Computed effective electron mass and density of some crystals of space group P-43m

For 10 crystals of space group P-43m, the following table gives the effective electron mass and density. All values were calculated with LDA, using CP2K.

| crystal | electron mass (mₑ) | density (g/cm³) |
|---|---|---|
| AlCuF4 | 0.511 | 3.606 |
| MgCd3Se4 | 0.079 | 5.181 |
| Mg3CdSe4 | 0.145 | 3.954 |
| Al4AsP3 | 0.298 | 2.785 |
| Zn4Te3Se | 0.088 | 5.795 |
| K7NaS4 | 0.349 | 1.956 |
| GaAl3N4 | 0.401 | 4.116 |
| Al3GaSb4 | 0.110 | 4.688 |
| GaB3As4 | 0.261 | 5.442 |
| B4SbP3 | 0.307 | 4.216 |

As a rule, though not always, the crystals whose effective electron mass is larger are those whose density is lower. Not every pair fits, however. For GaAl3N4 and Al4AsP3 the effective electron mass is 0.401 mₑ and 0.298 mₑ, and the density is 4.116 g/cm³ and 2.785 g/cm³, so the larger effective electron mass here goes with the higher density. Among the crystals listed, 3 contain selenium. Their density averages 4.977 g/cm³, compared with 3.830 g/cm³ for the others.